The data cover 15 crystals that contain tellurium. Their band gaps were computed in Quantum ESPRESSO 7.5 at the PBE+D3(BJ) level. These calculations start from structures relaxed with PBE. No calculation was needed for the mean atomic mass. The formula determines it.

| crystal | structure | band gap (eV) | mean atomic mass (u) |
|---|---|---|---|
| AuSbTe2 | R3m | 0.000 | 143.5 |
| HgCdTe2 | P-4m2 | 0.000 | 142.1 |
| CdTe | NiAs type | 0.000 | 120.0 |
| CuSbTe2 | R3m | 0.000 | 110.1 |
| ZnCdTe2 | R3m | 0.618 | 108.2 |
| ZnCdTe2 | Pmc2_1 | 0.761 | 108.2 |
| AgPTe3 | C2/m | 0.000 | 104.3 |
| MgZnTe2 | P-4m2 | 1.473 | 86.2 |
| MgZnTe2 | P3m1 | 1.225 | 86.2 |
| Mg2Zn3Te4Se | R3m | 0.618 | 83.4 |
| Mg2Cd2TeSe3 | Pmm2 | 1.001 | 79.7 |
| MgTe | wurtzite | 2.372 | 76.0 |
| Ag2P2Te3S3 | Cm | 0.624 | 75.7 |
| Zn4TeS3 | Cm | 0.803 | 60.7 |
| Mg4TeSe2S | P3m1 | 1.576 | 51.9 |

As a rule, a higher mean atomic mass comes with a smaller band gap. The trend is clear but not strict. MgZnTe2 (P-4m2) and Ag2P2Te3S3 go against this tendency. MgZnTe2 (P-4m2) has the higher mean atomic mass of the two (86.2 u against 75.7 u). Yet its band gap is larger (1.473 eV against 0.624 eV).

The comparison of ZnCdTe2 (Pmc2_1) with Mg2Zn3Te4Se gives another counterexample. For mean atomic mass, the values are 108.2 u for ZnCdTe2 (Pmc2_1) and 83.4 u for Mg2Zn3Te4Se, so the mean atomic mass of ZnCdTe2 (Pmc2_1) is higher. For band gap, the values are 0.761 eV for ZnCdTe2 (Pmc2_1) and 0.618 eV for Mg2Zn3Te4Se, so the band gap of ZnCdTe2 (Pmc2_1) is larger. For the 6 crystals that contain magnesium, the band gap averages 1.377 eV. For all others it averages 0.312 eV. MgTe and Ag2P2Te3S3 have nearly the same mean atomic mass, at 76.0 u and 75.7 u. Their values of the band gap differ clearly, at 2.372 eV and 0.624 eV.

PBE+D3(BJ) usually gives band gaps below the measured values.